Here we look at 12 crystals with the fluorite structure. Their lattice parameter a and formation energy were calculated with PET-OMat-S, using UPET, and are given in the table.

```
crystal	a (Å)	formation energy (eV/atom)
VH2	4.213	-0.2320
RuGe2	5.942	-0.0405
CrH2	4.134	0.0329
MnAl2	5.914	0.0645
ZrSi2	6.277	0.2135
ThSi2	6.800	0.2473
CdH2	5.091	0.5039
WSi2	5.901	0.5248
IrMo2	6.023	0.5721
FeCu2	5.563	0.6440
AlMo2	5.960	0.8424
CuRu2	5.644	1.0114
```

ThSi2 comes out with the largest lattice parameter a in the table, 6.800 Å, while CrH2 has the smallest, 4.134 Å. For these crystals, the formation energy does not follow the lattice parameter a in any obvious way. We split the table into the 3 crystals that contain hydrogen and the others. The mean lattice parameter a is 4.479 Å for the first group and 6.003 Å for the second. The lattice parameter a is almost the same for RuGe2 (5.942 Å) and IrMo2 (6.023 Å), while the formation energy differs clearly: −0.0405 eV/atom against 0.5721 eV/atom.